# Bulk modulus and elastic constant C11 of crystals of space group R-3m that contain indium

Table of bulk modulus and elastic constant C11 for 11 crystals of space group R-3m that contain indium. The calculations were done in the unnamed plane-wave code with PBEsol. These results don't settle whether each crystal can be made. Some of them exist only on paper.

| crystal | bulk modulus (GPa) | C11 (GPa) |
|---|---|---|
| YSc2In2N5 | 189.1 | 364.97 |
| Sc2AlIn2N5 | 205.8 | 387.76 |
| In4C3 | 107.0 | 200.25 |
| Mg2GaIn3O8 | 146.5 | 238.82 |
| Ga4InN5 | 217.6 | 422.47 |
| MgIn | 45.8 | 63.89 |
| InAgS2 | 83.5 | 132.16 |
| Y4InAgHg2 | 71.5 | 116.17 |
| GaInSb2 | 60.0 | 81.47 |
| ScInTe2 | 37.8 | 67.64 |
| Sc2AlInN4 | 212.9 | 408.67 |

Roughly speaking, elastic constant C11 follows bulk modulus: a higher bulk modulus mostly goes with a higher elastic constant C11. Not every pair follows it. For MgIn the bulk modulus is 45.8 GPa and for ScInTe2 it is 37.8 GPa, but the elastic constant C11 of MgIn (63.89 GPa) is lower than that of ScInTe2 (67.64 GPa). Of all crystals in the table, Ga4InN5 has the highest elastic constant C11 (422.47 GPa) and MgIn the lowest elastic constant C11 (63.89 GPa).